For 14 crystals that contain hafnium, the minimum direct gap, volume per atom and density were calculated with LAK in VASP 6.6.1. The results follow. The mean atomic mass is not a computed result. It follows from the chemical formula.

```
crystal	minimum direct gap (eV)	volume per atom (Å³)	mean atomic mass (u)	density (g/cm³)
Sc2Hf2InN5 (R-3m)	1.03	13.34	63	7.86
Hf4CoIr3Sb4 (P-43m)	1.46	20.72	153	12.27
HfSiC2 (P3m1)	1.51	13.32	58	7.19
HfTiO4 (R-3m)	2.33	10.17	48	7.90
ZrHfSn2O6 (Pmm2)	2.43	14.72	60	6.80
ZrHfPb2O6 (P4/mmm)	2.94	14.50	78	8.93
HfSnO4 (Pnc2)	3.90	12.18	60	8.21
Ba2ZrHfO6 (P4/mmm)	4.18	15.07	64	7.06
HfSi3O8 (C2/m)	4.30	8.94	33	6.05
Mg2HfTiO6 (R3)	4.31	10.94	37	5.63
ZrHf2GeO8 (P-42m)	4.48	10.90	54	8.24
Sr2HfO4 (I4/mmm)	4.70	15.42	60	6.42
CaHfO3 (cubic perovskite)	4.88	13.68	53	6.47
Li8HfO6 (R-3)	6.54	8.86	22	4.12
```

Crystals with a larger volume per atom tend to have a higher mean atomic mass as well. An exception is Sr2HfO4. With a larger volume per atom than ZrHfPb2O6 (15.42 Å³ and 14.50 Å³), it has the lower mean atomic mass (60 u and 78 u). A further exception is CaHfO3, which has a larger volume per atom than HfSnO4 (13.68 Å³ against 12.18 Å³), yet its mean atomic mass is lower: 53 u against 60 u. Averaged over the 11 crystals that contain oxygen, the volume per atom is 12.31 Å³. The remaining crystals average 15.79 Å³.